### Maximum gap near the Fermi level and maximum atomic spin moment of point defects in crystals that contain oxygen

The entries in the table are the maximum gap near the Fermi level and maximum atomic spin moment of 13 point defects in crystals that contain oxygen, computed with PBEsol in VASP. Before these calculations, the structures were relaxed with a different method, LDA.

\begin{tabular}{lrrrr}
\hline
crystal & crystal structure & defect & max. gap near the Fermi level (eV) & max. spin moment of an atom (μB) \\
\hline
Si2CO6 & C2 & Al-doped, cell of 36 atoms & 6.01 & 0.11 \\
NaAlH2CO5 & Imma & F interstitial, cell of 41 atoms & 5.24 & 0.28 \\
BaSrTiSnO6 & F-43m & La-doped, cell of 40 atoms & 3.44 & 0.22 \\
GeO2 & P3\_221 & 11.1\% Al & 3.28 & 0.20 \\
ZrHfO4 & P-4m2 & Zr vacancy, −0.75\% biaxial strain in the (001) plane, cell of 23 atoms & 3.27 & 0.52 \\
Be5CdO6 & Cm & Be vacancy (site 1 of 5), cell of 35 atoms & 2.94 & 0.30 \\
Si3GeO8 & C2 & Si vacancy (site 2 of 2), cell of 23 atoms & 2.66 & 0.77 \\
NaLiNb2O6 & R3 & Na-on-Nb antisite (site 2 of 2), cell of 40 atoms & 2.21 & 0.60 \\
WPbO4 & I4\_1/a & W-on-Pb antisite, cell of 24 atoms & 1.88 & 1.30 \\
AgTcO4 & I4\_1/a & Ag vacancy, cell of 23 atoms & 1.49 & 0.19 \\
ZrO2 & P4\_2/nmc & P-doped, cell of 24 atoms & 1.37 & 0.25 \\
Ti2NbVO8 & Cm & Pb-doped, cell of 36 atoms & 1.15 & 1.41 \\
InCuO2 & P6\_3/mmc & 6.25\% N & 0.51 & 0.18 \\
\hline
\end{tabular}

The maximum atomic spin moment ranges from 0.11 μB for Al-doped Si2CO6 to 1.41 μB for Pb-doped Ti2NbVO8. No clear trend links the maximum atomic spin moment to the maximum gap near the Fermi level among the entries listed.